Listed below are 17 crystals that contain hydrogen with their density and volume per atom, as obtained from PBEsol calculations in VASP 6.6.1. Unlike the other columns, the mean atomic mass is determined by the composition alone and does not come from the calculations.

\begin{tabular}{lrrrr}
\hline
crystal & structure & density (g/cm³) & volume per atom (Å³) & mean atomic mass (u) \\
\hline
NaHF2 & R-3m & 2.16 & 11.89 & 15 \\
V2H & C2/m & 6.12 & 9.30 & 34 \\
NbH & Cmme & 7.64 & 10.20 & 47 \\
GaPdH5 & P4/mmm & 5.41 & 7.94 & 26 \\
ZrH2 & P1 & 5.72 & 9.02 & 31 \\
AlH3 & R-3c & 1.55 & 8.01 & 8 \\
LiHF2 & C2/m & 2.28 & 8.38 & 11 \\
GeSnH6 & R-3 & 3.16 & 12.97 & 25 \\
NbH & I4/mmm & 7.92 & 9.85 & 47 \\
LiH & P2\_1/m & 0.72 & 9.14 & 4 \\
CdH2 & fluorite & 6.01 & 10.54 & 38 \\
TiH & P4\_2/mmc & 4.19 & 9.68 & 24 \\
LiHF2 & R-3m & 2.27 & 8.39 & 11 \\
CaH2O2 & P-3m1 & 2.37 & 10.38 & 15 \\
MoH2 & fluorite & 7.80 & 6.95 & 33 \\
CsH & rock salt & 3.62 & 30.76 & 67 \\
CaGeH6 & R-3 & 2.58 & 9.55 & 15 \\
\hline
\end{tabular}

The density and the mean atomic mass largely increase together: the higher the mean atomic mass, the higher the density in most cases. One deviation is found for CsH and MoH2. The mean atomic mass is 67 u for CsH and 33 u for MoH2, while the density is 3.62 g/cm³ and 7.80 g/cm³, so the density of CsH is lower despite its higher mean atomic mass.

Density is set by mean atomic mass over volume per atom, and the larger volume per atom of CsH (30.76 Å³ against 6.95 Å³ for MoH2) more than offsets its heavier atoms. As a result, CsH is the less dense of the two. The 3 crystals that contain lithium have a mean density of 1.76 g/cm³, the remaining ones a mean of 4.73 g/cm³.